Maximum gap near the Fermi level, change in volume per atom and maximum atomic spin moment of point defects in crystals that contain oxygen

The table lists the maximum gap near the Fermi level, change in volume per atom and maximum atomic spin moment of 7 point defects in crystals that contain oxygen, calculated with PBEsol+U in SIESTA.

```
crystal    crystal structure                                                               defect  max. gap near the Fermi level (eV)  change in volume (%)  max. spin moment of an atom (μB)
CdTiO3                   R-3                                                              8.33% N                                2.21                   0.8                             0.632
ZrHf2TiO8               Pmm2                                                              12.5% N                                1.57                   1.0                             0.765
CsCuO2                  Cmcm                                                               25% Zn                                1.24                   0.6                             0.225
Li2Ti6O13               C2/m                                                              7.69% N                                2.47                   0.8                             0.627
Li4H3BrO3             P2_1/m                                                             6.25% Co                                1.91                  -0.4                             1.861
ZnSnO3                   R-3                                           Fe-doped, cell of 40 atoms                                0.88                  -1.7                             3.816
TiO2                I4_1/amd  In-doped, +2.4% biaxial strain in the (001) plane, cell of 24 atoms                                3.64                   3.7                             0.083
```

When we move to crystals whose change in volume per atom is larger, the maximum gap near the Fermi level mostly becomes larger too. Compare ZrHf2TiO8 with 12.5% N with CdTiO3 with 8.33% N: the change in volume per atom is 1.0 % for ZrHf2TiO8 with 12.5% N and 0.8 % for CdTiO3 with 8.33% N, while the maximum gap near the Fermi level is 1.57 eV and 2.21 eV. So the crystal with the larger change in volume per atom here has the smaller maximum gap near the Fermi level. The change in volume per atom ranges from -1.7 % for Fe-doped ZnSnO3 to 3.7 % for In-doped TiO2. If we average over the 4 crystals that contain titanium, we obtain a change in volume per atom of 1.6 %. The remaining crystals give -0.5 %.